Below are distance to the site's neighbours and maximum gap near the Fermi level for 16 point defects in crystals that contain nitrogen. All values come from r2SCAN+rVV10 calculations run in the unnamed plane-wave code.

```
crystal     crystal structure                                                                defect  mean distance to neighbours (Å)  max. gap near the Fermi level (eV)
Sc2AlN3                P4/mmm                                            Se-doped, cell of 48 atoms                             2.45                                 0.6
Hf3N4                   I-43d                                            Pt-doped, cell of 28 atoms                             2.34                                 0.8
YSc4AlN6                   C2                                                               4.17% C                             2.27                                 0.5
GaIn5N6                  P31m                                            Pb-doped, cell of 36 atoms                             2.26                                 0.4
GaAlN2                   P3m1                                            Si-doped, cell of 48 atoms                             2.20                                 0.3
InAlN2                   P3m1  Cd-doped, +1.5% biaxial strain in the (0001) plane, cell of 36 atoms                             2.20                                 1.2
Ta3N5                    Cmcm                                            Zr-doped, cell of 48 atoms                             2.17                                 1.7
ScAlN2                  P-3m1                                            Ti-doped, cell of 48 atoms                             2.12                                 0.4
GaN               zinc blende                                                               3.7% Cr                             1.95                                 1.4
Si2N2O                 Cmc2_1                                                                25% Ru                             1.92                                 1.1
ZnGaNO                 Pca2_1                                            Ti-doped, cell of 32 atoms                             1.91                                 2.0
Ga3InN4                P6_3mc                                            Ge-doped, cell of 32 atoms                             1.91                                 1.3
Ge3N4                  P6_3/m                                                              8.33% Ni                             1.86                                 0.9
AlGa2In3N6                 Cm                                            Si-doped, cell of 36 atoms                             1.79                                 1.1
BN                   P6_3/mmc                                                              3.12% Ga                             1.78                                 4.3
H4NF                   P6_3mc                                                               12.5% O                             1.69                                 3.0
```

For most crystals, the larger the distance to the site's neighbours, the smaller the maximum gap near the Fermi level. The trend does not always hold. Zr-doped Ta3N5 has a larger distance to the site's neighbours than Ge3N4 with 8.33% Ni (2.17 Å against 1.86 Å), yet its maximum gap near the Fermi level is larger: 1.7 eV compared with 0.9 eV.